Using Elk 10.4.9 at the AM05 level, we have calculated the Fermi velocity and density of states near the Fermi level of 10 crystals with the bcc structure, and the table below sets them side by side. The starting point for these calculations was a set of structures already relaxed with PBEsol.

\begin{tabular}{lrr}
\hline
crystal & mean Fermi velocity (×10⁵ m/s) & DOS within 0.2 eV of the Fermi level (states/eV per atom) \\
\hline
W & 8.23 & 0.447 \\
Na & 10.55 & 0.463 \\
Mo & 8.06 & 0.609 \\
K & 8.47 & 0.728 \\
Rb & 7.37 & 0.887 \\
Sr & 2.86 & 1.158 \\
Ba & 3.66 & 1.241 \\
Cs & 5.33 & 1.282 \\
Ta & 6.13 & 1.299 \\
Nb & 5.71 & 1.485 \\
\hline
\end{tabular}

The Fermi velocity ranges from 2.86 ×10⁵ m/s for Sr up to 10.55 ×10⁵ m/s for Na. On the whole, crystals with a higher Fermi velocity tend to have a lower density of states near the Fermi level, although the trend is not without exceptions. The tendency does not hold for Ta and Sr. With a higher Fermi velocity (6.13 ×10⁵ m/s against 2.86 ×10⁵ m/s), Ta still has a higher density of states near the Fermi level (1.299 states/eV per atom against 1.158 states/eV per atom).